Effective hole mass and volume per atom in crystals that contain selenium

Calculations with r2SCAN+D3(BJ)-ATM, performed in the unnamed code, provide the effective hole mass and volume per atom of 21 crystals that contain selenium, which are shown in the table. Unlike the other columns, the mean atomic mass is not calculated but is fixed by the chemical formula.

| crystal | structure | hole mass (mₑ) | volume per atom (Å³) | mean atomic mass (u) |
|---|---|---|---|---|
| H16Se2C11 | P-1 | 1.649 | 9.458 | 11 |
| H5SeC9ClO | P-1 | 5.983 | 11.442 | 14 |
| WMoSe2S2 | P-6m2 | 0.783 | 19.437 | 84 |
| Al3CuP2Se2 | P-4m2 | 0.665 | 20.836 | 46 |
| LiTaSe3 | R3c | 0.459 | 21.701 | 85 |
| NbCu3Se4 | P-43m | 0.623 | 22.167 | 75 |
| ZrPtSe2S2 | P2/m | 0.590 | 22.617 | 85 |
| MoTeSe | R3m | 1.101 | 23.090 | 101 |
| ZrHf3Se3S5 | Cm | 0.305 | 23.848 | 85 |
| GaSe | P6_3mc | 0.333 | 24.755 | 74 |
| Ga4TeSe2S | Cm | 0.368 | 25.459 | 75 |
| MgSe | zinc blende | 0.570 | 25.955 | 52 |
| Ga4Te2SeS | Cm | 0.345 | 27.009 | 81 |
| Ga3InTeSe3 | P3m1 | 0.267 | 27.408 | 86 |
| CaMg2ZnCd2Se6 | Cm | 0.586 | 27.515 | 71 |
| Ga3In5Te2Se2S4 | P3m1 | 0.337 | 27.644 | 83 |
| MgCd3Se4 | P-43m | 0.334 | 27.822 | 85 |
| CdSe | zinc blende | 0.233 | 28.485 | 96 |
| Ga3InTe2Se2 | P3m1 | 0.333 | 28.829 | 92 |
| InSe | P6_3/mmc | 0.236 | 29.866 | 97 |
| Bi2Sb2Te3Se3 | Cm | 0.275 | 31.138 | 128 |

The effective hole mass and the volume per atom tend to move in opposite directions: most crystals with a larger effective hole mass have a smaller volume per atom. The comparison of CaMg2ZnCd2Se6 with ZrHf3Se3S5 runs against this pattern. Although CaMg2ZnCd2Se6 has a larger effective hole mass (0.586 mₑ versus 0.305 mₑ), its volume per atom of 27.515 Å³ is larger than that of ZrHf3Se3S5 (23.848 Å³).